Calculated lattice parameter c and Poisson's ratio for crystals of space group C2 that contain tellurium

Listed here are 10 crystals of space group C2 that contain tellurium, each with its lattice parameter c and Poisson's ratio as calculated in UPET at the PET-MAD-S 1.6+D3(BJ) level.

```
crystal	c (Å)	Poisson's ratio
Mg2Cd3HgTe6	6.481	0.3680
Cd2Cu3AgGe2Te8	8.785	0.3390
ZnCd2Te3	9.007	0.3349
In2Ag2TeSe3	6.271	0.3895
Mg2CdHg3Te6	6.500	0.3803
Zn2Cd4TeS5	8.136	0.3575
Cd2CuAg3Ge2Te8	8.895	0.3614
Al2Ag2TeSe3	6.130	0.3617
In2Ag2Te3Se	6.355	0.3762
Zn2Cd4Te3S3	8.533	0.3485
```

There is a general tendency for the Poisson's ratio to be lower in crystals whose lattice parameter c is larger, with some exceptions. Mg2CdHg3Te6 and Al2Ag2TeSe3 break the pattern: Mg2CdHg3Te6 has the larger lattice parameter c of the two (6.500 Å versus 6.130 Å), and still its Poisson's ratio (0.3803) is higher than that of Al2Ag2TeSe3 (0.3617). Likewise, Cd2CuAg3Ge2Te8 has a larger lattice parameter c than Zn2Cd4Te3S3, with 8.895 Å against 8.533 Å, and still its Poisson's ratio of 0.3614 is higher than the 0.3485 found for Zn2Cd4Te3S3. Looking at the Poisson's ratio, the values span from 0.3349 for ZnCd2Te3 to 0.3895 for In2Ag2TeSe3. The 3 crystals that contain zinc have a mean Poisson's ratio of 0.3470, while the others average 0.3680.